Poisson's ratio, elastic constant C11 and band gap for a set of crystals of space group P4/mmm that contain oxygen

The table lists the Poisson's ratio, elastic constant C11 and band gap of 11 crystals of space group P4/mmm that contain oxygen, all calculated with PBEsol in VASP 6.6.1.

| crystal | Poisson's ratio | C11 (GPa) | band gap (eV) |
|---|---|---|---|
| LuMgNO | 0.19 | 325.58 | 0.7 |
| SrZrAl2O6 | 0.22 | 381.78 | 1.7 |
| Sr2NbSnO6 | 0.23 | 278.94 | 0.0 |
| TaPbNO2 | 0.28 | 421.73 | 0.3 |
| MgCdO2 | 0.30 | 250.30 | 0.3 |
| Sr2InSbO6 | 0.30 | 295.81 | 0.0 |
| Rb2Zr2O5 | 0.31 | 169.34 | 1.9 |
| SrAuO2 | 0.31 | 301.13 | 0.0 |
| NaCdO2 | 0.32 | 148.80 | 0.0 |
| ScAlIn2O6 | 0.35 | 245.48 | 0.0 |
| CdFeO2 | 0.38 | 229.62 | 0.0 |

No crystal in the table had a Poisson's ratio above that of CdFeO2, which was 0.38, or below that of LuMgNO, which was 0.19. In most cases, a higher Poisson's ratio went with a lower elastic constant C11.

TaPbNO2 and LuMgNO went against this. With a Poisson's ratio of 0.28, TaPbNO2 exceeded LuMgNO, at 0.19, yet the elastic constant C11 of TaPbNO2 was 421.73 GPa and thus higher than the 325.58 GPa of LuMgNO. A mean Poisson's ratio of 0.33 was found for the 3 crystals that contain cadmium, compared with 0.27 for the remaining ones. As is usual for PBEsol, the calculated band gaps tend to fall below measured values. Some of these crystals exist only on paper, and calculations of this kind could not show whether all of them can be made.